# Films with (010) faces: mean nearest-neighbour distance and electron affinity

The table lists mean nearest-neighbour distance and electron affinity for 19 films with (010) faces, calculated with r2SCAN in the unnamed plane-wave code.

```
crystal,crystal structure,film,mean nearest-neighbour distance (Å),electron affinity (eV)
SrSO3(010),P2_1/m,13.1 Å,1.7362,1.525
SnSiO4(010),Cmmm,9.8 Å,1.8419,5.227
LaInCu2O4(010),C2/m,3.6 Å,1.8840,2.913
VTlO3(010),Pbcm,21.9 Å,1.9022,4.196
Ta2O5(010),Pmmn,6.6 Å,1.9189,3.450
ScTaO4(010),C2/c,16.2 Å,1.9296,2.874
Ag2O3(010),Fdd2,12.9 Å,1.9749,6.427
ZnCd3O4(010),C2/m,6.6 Å,2.0974,4.878
BaZnF4(010),Cmc2_1,21.8 Å,2.1014,2.153
AlGa2P2N(010),–,"12 Å, N at the surface",2.1363,4.918
Y2Sc3AlN6(010),C2/m,4.9 Å,2.1555,2.705
CaF2(010),Pnma,7.1 Å,2.2409,0.775
YSc2In2N5(010),Imm2,9.2 Å,2.2633,2.633
HgP4(010),P2_1/c,7.8 Å,2.2664,4.452
SrCa4O5(010),C2/m,5.1 Å,2.3047,1.460
AlGaIn2P4(010),Cm,4.0 Å,2.3441,3.581
Ag2GeTeS2(010),Imm2,11.9 Å,2.3694,4.621
PdSe2(010),Pa-3,6.4 Å,2.4668,5.217
GaIn4Sb3As2(010),Cm,6.7 Å,2.6498,4.420
```

In this set, the mean nearest-neighbour distance shows no clear dependence on the electron affinity. SnSiO4(010) and PdSe2(010) have nearly the same electron affinity (5.227 eV and 5.217 eV), but their mean nearest-neighbour distance differs clearly: 1.8419 Å and 2.4668 Å. SrSO3(010) has the smallest mean nearest-neighbour distance in the table, at 1.7362 Å. The largest mean nearest-neighbour distance, 2.6498 Å, is found for GaIn4Sb3As2(010).